The table below lists the maximum atomic spin moment and density of states near the Fermi level of 11 point defects in crystals that contain oxygen, as calculated with HSE06 in the unnamed plane-wave code. The calculations were performed on structures that had been relaxed beforehand with r2SCAN.

```
crystal       crystal structure                                      defect  max. spin moment of an atom (μB)  DOS within 0.4 eV of the Fermi level (states/eV per atom)
Ba3FeBi2O9                P-3m1  O vacancy (next to 2 Bi), cell of 29 atoms                             3.919                                                       0.07
Sr2Fe2Se2OF2             I4/mmm                Sr vacancy, cell of 35 atoms                             3.818                                                       0.01
BaRu2O6                   P-31m                  Mn-doped, cell of 27 atoms                             2.715                                                       0.19
Mn2ZnO6                   P-31m                 O vacancy, cell of 26 atoms                             2.647                                                       0.12
RuBi6O12                    R-3  O vacancy (next to 2 Bi), cell of 37 atoms                             1.809                                                       0.00
Al2NiO4                  spinel                  Sn-doped, cell of 56 atoms                             1.688                                                       0.13
CoPtO2                     R-3m                                    14.3% Ni                             1.684                                                       0.09
Ni3O8                       R-3                   S-doped, cell of 33 atoms                             1.605                                                       0.14
VO2                    P4_2/mnm                   S-doped, cell of 24 atoms                             1.178                                                       0.00
IrO2                   P4_2/mnm                  Re-doped, cell of 24 atoms                             0.849                                                       0.12
Sr2AlMoO6                 Fm-3m            O interstitial, cell of 41 atoms                             0.578                                                       0.01
```

Comparing maximum atomic spin moment with density of states near the Fermi level across the table does not reveal a consistent trend.